Listed here are change in volume per atom, distance to the site's neighbours and maximum gap near the Fermi level for 6 point defects in crystals that contain antimony. The values were obtained from calculations with PBEsol in VASP.

```
crystal      crystal structure                                                              defect  change in volume (%)  mean distance to neighbours (Å)  max. gap near the Fermi level (eV)
Ta3SbO10                    Pm                                          Ti-doped, cell of 28 atoms                  2.46                            1.882                               1.583
Na2LiSbO4                P-6m2  Zn-doped, −1% biaxial strain in the (0001) plane, cell of 32 atoms                  2.14                            1.970                               0.237
BiSbO4                    Cmmm                                           F-doped, cell of 24 atoms                  1.90                            2.011                               0.665
Al3GaSb4                   R3m                                                            8.33% Zn                 -0.49                            2.608                               0.502
Al4GaSb5                  Imm2                                          Hg-doped, cell of 30 atoms                  0.70                            2.753                               0.767
Al3GaIn2Sb6                 Cm                                                            5.56% Te                  1.03                            2.848                               0.320
```

Crystals with a larger change in volume per atom mostly have a smaller distance to the site's neighbours. Not all crystals follow this pattern. For Al3GaIn2Sb6 with 5.56% Te, the change in volume per atom is 1.03 % and thus larger than the -0.49 % of Al3GaSb4 with 8.33% Zn, while the distance to the site's neighbours of Al3GaIn2Sb6 with 5.56% Te (2.848 Å) is larger than that of Al3GaSb4 with 8.33% Zn (2.608 Å).